The table below lists the Young's modulus, volume per atom and density of 18 crystals that contain nitrogen, calculated with PET-MAD-S 1.6 in UPET. The mean atomic mass was not a result of the calculations. It follows from the formula.

```
crystal           Young's modulus (GPa)  volume per atom (Å³)  density (g/cm³)  mean atomic mass (u)
Ta6C2N (P312)                       335                  13.6             15.2                   125
WMo2N3 (C2/m)                       441                  10.0             11.6                    70
HfZnN2 (R-3m)                       236                  11.0             10.3                    68
NbMoCN (R3m)                        241                  10.8              8.2                    54
TiInN2 (P4/nmm)                     320                  11.2              7.1                    48
Tl3S3N (R3m)                         19                  24.5              7.0                   103
GaIn4BN6 (Cm)                       216                  12.6              6.8                    52
La5AsN4 (C2/m)                      128                  20.1              6.8                    83
ScInN2 (P4/mmm)                     310                  12.0              6.5                    47
NbV2CN2 (Amm2)                      347                  10.0              6.5                    39
GaIn5As3N3 (Cm)                     101                  20.4              6.2                    76
Zr3Ge3N8 (R-3m)                     212                  11.8              6.1                    43
Sc2Nb2CN3 (R-3m)                    337                  11.3              6.0                    41
Ga2In2As3N (Pm)                      88                  22.0              5.7                    76
YSc6InN8 (C2/m)                     336                  11.9              5.1                    37
YSc4GaN6 (Cmmm)                     336                  11.7              5.0                    35
AlGa3P2N2 (Cm)                      156                  15.5              4.4                    41
Al5GaN6 (Amm2)                      303                  10.0              4.0                    24
```

In most cases, the crystals with the higher Young's modulus showed the smaller volume per atom. An exception to this was found in YSc6InN8 compared with NbMoCN: 336 GPa against 241 GPa for the Young's modulus, which is higher for YSc6InN8, but 11.9 Å³ against 10.8 Å³ for the volume per atom, which is larger for YSc6InN8. The highest Young's modulus in the table was found for WMo2N3, at 441 GPa. The lowest Young's modulus was that of Tl3S3N, at 19 GPa.